We ran revPBE calculations in GPAW for 16 crystals that contain phosphorus. The table shows the resulting effective hole mass and volume per atom. These calculations do not show whether all of these crystals can be made. Some exist only on paper.

```
crystal         structure  hole mass (mₑ)  volume per atom (Å³)
Ga8As3P5               Pm           0.152                22.663
GaP           zinc blende           0.189                21.682
LiZnP        half-Heusler           0.222                16.321
AlGaInP3             Imm2           0.226                23.113
Al3As2P              Imm2           0.268                23.009
Zn2SiGeP4             I-4           0.270                20.346
GaAlP2               P3m1           0.316                21.456
GaBP2                P3m1           0.319                16.559
B2PN                 P3m1           0.327                 8.984
AlP           zinc blende           0.348                21.236
B6AsP2N3             P31m           0.350                 9.307
LiMgP        half-Heusler           0.393                18.526
Al2GaB3P3N3          P31m           0.408                12.010
AlGa2B3P3N3          P31m           0.408                12.197
LaPb2PO6            Fm-3m           0.479                13.970
Li2TaPO6               R3           2.486                 9.364
```

Crystals with a larger effective hole mass mostly have a smaller volume per atom. Not all crystals follow this. LaPb2PO6 has a larger effective hole mass than B2PN, 0.479 mₑ against 0.327 mₑ. Its volume per atom, 13.970 Å³, is still larger than the 8.984 Å³ of B2PN. Across the table, the effective hole mass ranges from 0.152 mₑ for Ga8As3P5 to 2.486 mₑ for Li2TaPO6. With 0.348 mₑ and 0.350 mₑ, AlP and B6AsP2N3 are nearly equal in effective hole mass. Their volume per atom is not: 21.236 Å³ versus 9.307 Å³. Of the crystals, 3 contain lithium. Their mean effective hole mass is 1.034 mₑ, against 0.312 mₑ for the others.